For 6 crystals that contain iron, the Young's modulus and bulk modulus were calculated with LDA, using CP2K 2026.2, and the results are collected in the following table. The mean atomic mass is included for reference. It is fixed by the formula and does not come from the calculations.

```
crystal,structure,Young's modulus (GPa),mean atomic mass (u),bulk modulus (GPa)
FeSe2,Pnnm,261.1,71.26,144.96
Fe3Ge2,P-6m2,212.0,62.56,176.20
FeCo,WC type,428.1,57.39,330.18
Fe2SeS,Pmc2_1,222.5,55.68,176.49
Mn3Fe,Cu3Au type,432.8,55.16,349.17
FeO,rock salt,144.6,35.92,238.39
```

The bulk modulus and the mean atomic mass are seen to move in opposite directions in most cases, so that crystals with a higher bulk modulus tend to show a lower mean atomic mass. The trend does not hold for FeCo and Fe2SeS: although FeCo has the higher bulk modulus of the two (330.18 GPa against 176.49 GPa), its mean atomic mass of 57.39 u is higher than the 55.68 u of Fe2SeS. The bulk modulus ranges from 144.96 GPa for FeSe2 to 349.17 GPa for Mn3Fe.